Consider the 17 crystals that contain strontium in the table below, whose band gaps have been obtained from PBE calculations run in Quantum ESPRESSO 7.5. The calculations were done on structures relaxed beforehand with a separate method, PBEsol. The mean atomic mass is fixed by the formula, so it is not among the calculated results.

```
crystal	structure	band gap (eV)	mean atomic mass (u)
BaSr3HF7	Amm2	4.77	44.5
SrCdSnH2	P3m1	0.00	64.2
Sr2NbBiO6	Pmm2	1.40	57.3
Sr2TiNbO6	P4/mmm	0.00	41.2
SrZrO3	Cmcm	3.63	45.4
Sr2TiSnO6	P4/mmm	2.96	43.8
Sr2ScMnO5F	Pmmm	0.00	37.4
Sr2ZnN2	I4/mmm	0.84	53.7
SrSc2ZrO6	P4/mmm	1.42	36.5
Sr2TiRuO6	P4/mmm	0.00	42.0
Sr4PtO6	R-3c	2.26	58.3
BaSrHfTiO6	I-4	2.65	54.7
SrLi2TaNbO7	I4mm	1.67	40.6
Sr2TiSnO6	I4/m	3.11	43.8
SrSn4	Cmcm	0.00	112.5
SrHfSb2Te2	P4mm	0.00	127.5
Sr3Ru2O7	I4/mmm	0.00	48.1
```

The band gap does not follow the mean atomic mass in any obvious way here.